Band gaps of crystals of two elements

The band gaps given here for 8 crystals of two elements were obtained by calculation, using HISS as implemented in the unnamed code. All crystal structures in this set come from an earlier relaxation with rVV10. The mean atomic mass depends only on the formula and is listed for reference, not as a calculated result.

```
crystal           band gap (eV)  mean atomic mass (u)
TeC (P2_13)               0.000                    70
SnS2 (R-3m)               2.204                    61
CO (P2_13)                8.888                    14
SiSe2 (C222_1)            3.009                    62
C5F4 (P2_1/c)             4.263                    15
ZrS2 (R-3m)               2.036                    52
SiSe2 (P6_3/mmc)          0.000                    62
PbS2 (R-3m)               0.000                    90
```

Crystals with a larger band gap mostly have a lower mean atomic mass, though not in every case. Not every pair follows the trend. SiSe2 (C222_1), whose band gap is larger than that of ZrS2 (3.009 eV versus 2.036 eV), has a mean atomic mass of 62 u, which is higher than the 52 u found for ZrS2. Averaged over the 3 crystals that contain carbon, the band gap is 4.384 eV. For the remaining crystals the mean is 1.450 eV.